Table of formation energy, volume per atom and density for crystals of space group C2 that contain sulfur

Data: formation energy, volume per atom and density of 9 crystals of space group C2 that contain sulfur, each value calculated in UPET with PET-OMat-S+D3(BJ).

```
crystal     formation energy (eV/atom)  volume per atom (Å³)  density (g/cm³)
Li6HS2Cl                       −1.2318                  16.0             1.48
Li6HS2I                        −1.1287                  17.0             2.28
Li3AlGa2S6                     −1.0204                  18.6             2.83
Ga2Cu2SeS3                     −0.5852                  19.2             4.78
Zn6TeS5                        −0.7658                  20.7             4.54
ZnCdAs2S6                      −0.2994                  21.7             3.98
Mg6TeS5                        −1.3683                  23.7             2.53
Cd6TeS5                        −0.6150                  26.6             5.01
Hg6TeS5                        −0.1662                  27.3             7.55
```

Highest value of density: Hg6TeS5, 7.55 g/cm³. Lowest value: Li6HS2Cl, 1.48 g/cm³. The formation energy and the density tend to rise together.

An exception: ZnCdAs2S6, with a higher formation energy than Cd6TeS5 (−0.2994 eV/atom against −0.6150 eV/atom), has a density of 3.98 g/cm³, which is lower than the 5.01 g/cm³ of Cd6TeS5. Series with one element going down a group: Zn6TeS5 4.54 g/cm³, Cd6TeS5 5.01 g/cm³, Hg6TeS5 7.55 g/cm³. The density rises throughout. Of the crystals in the table, 3 contain lithium. Their mean density is 2.20 g/cm³, against 4.73 g/cm³ for the remaining ones.